# Point defects in crystals that contain yttrium and their calculated maximum gap near the Fermi level and distance to the site's neighbours

Calculations with PBEsol in VASP give the maximum gap near the Fermi level and distance to the site's neighbours listed below for 9 point defects in crystals that contain yttrium.

| crystal | crystal structure | defect | max. gap near the Fermi level (eV) | mean distance to neighbours (Å) |
|---|---|---|---|---|
| LuYTa2O8 | C2 | Nb-doped, cell of 24 atoms | 3.65 | 1.90 |
| YTaO4 | P2/c | 25% Hf | 3.38 | 2.20 |
| LaY2AlO6 | R3 | Bi-doped, cell of 30 atoms | 3.11 | 2.37 |
| YNbSi2O8 | I-4 | P-doped, cell of 24 atoms | 1.35 | 1.77 |
| YScInN3 | P-3m1 | O-doped, cell of 36 atoms | 1.05 | 2.37 |
| YScGaN3 | P3m1 | Cd-doped, cell of 24 atoms | 0.81 | 2.33 |
| Y2ScInN4 | R3m | 6.25% O | 0.76 | 2.39 |
| CsY2AsC | P4mm | N-doped, cell of 30 atoms | 0.33 | 2.39 |
| YSc2AlN4 | P2/m | Sr-doped, cell of 32 atoms | 0.31 | 2.40 |

Among these crystals, the maximum gap near the Fermi level of Nb-doped LuYTa2O8 is the largest, at 3.65 eV. That of Sr-doped YSc2AlN4 is the smallest, at 0.31 eV. The distance to the site's neighbours broadly runs against the maximum gap near the Fermi level: where the maximum gap near the Fermi level is larger, the distance to the site's neighbours is mostly smaller.

The tendency does not hold for every pair. For YTaO4 with 25% Hf, the maximum gap near the Fermi level is larger than for P-doped YNbSi2O8 (3.38 eV and 1.35 eV), but the distance to the site's neighbours is larger (2.20 Å and 1.77 Å). Separating the 4 crystals that contain oxygen from the rest gives a mean maximum gap near the Fermi level of 2.87 eV for the former and 0.65 eV for the latter.